Unnamed-code calculations at the PBEsol level gave the bulk modulus, elastic constant C11, mean nearest-neighbour distance and electron mean free path at 300 K of the 7 crystals of three elements listed here.

```
crystal   structure  bulk modulus (GPa)  C11 (GPa)  mean nearest-neighbour distance (Å)  electron mean free path at 300 K (nm)
Nb3AlRu2     P4/mmm               191.5      353.7                                 2.73                                      4
TaNb2C3       P-3m1               328.2      613.5                                 2.22                                      4
TiCoAg2        P4mm               136.5      181.6                                 2.59                                      4
Ta2W3C5       P-6m2               364.9      637.2                                 2.20                                      5
Ti3GaN2    P6_3/mmc               195.6      364.5                                 2.18                                      3
InCu4Pd       F-43m               151.7      199.3                                 2.55                                     11
ScTiN2         R-3m               256.2      504.8                                 2.14                                      8
```

The mean nearest-neighbour distance does not follow the electron mean free path at 300 K in any clear way here. The electron mean free path at 300 K ranges from 3 nm for Ti3GaN2 to 11 nm for InCu4Pd.